**Table of Debye temperature and Poisson's ratio for crystals that contain selenium**

For 11 crystals that contain selenium I calculated the Debye temperature and Poisson's ratio with r2SCAN, running the calculations in the unnamed code. The table lists the results.

| crystal | structure | elastic Debye temperature (K) | Poisson's ratio |
|---|---|---|---|
| Mg7ZnSe8 | Cmmm | 383.49 | 0.2299 |
| Zr2TeSe | Amm2 | 347.73 | 0.2506 |
| Mg3Te2Se | Immm | 319.85 | 0.2237 |
| Hf5Se4 | I4/m | 263.01 | 0.2724 |
| MgInAsSe | R3m | 249.10 | 0.3133 |
| GaInSe3 | R32 | 214.55 | 0.3703 |
| PdPt3Te5Se3 | R3 | 201.21 | 0.3700 |
| Pd3PtSe8 | R-3 | 169.27 | 0.4278 |
| Pb4Te3Se | R3m | 165.83 | 0.2561 |
| Hg2SeS | Cm | 147.21 | 0.3824 |
| Hg3TeSeS | P3m1 | 143.03 | 0.3694 |

The Poisson's ratio and the Debye temperature tend to run against each other: where the Poisson's ratio is higher, the Debye temperature is mostly lower. This does not hold for GaInSe3 and Pb4Te3Se: GaInSe3 has the higher Poisson's ratio of the two, 0.3703 against 0.2561, and still the higher Debye temperature, 214.55 K against 165.83 K. These results do not establish that all of the crystals can be produced. Some of them have so far only been described on paper.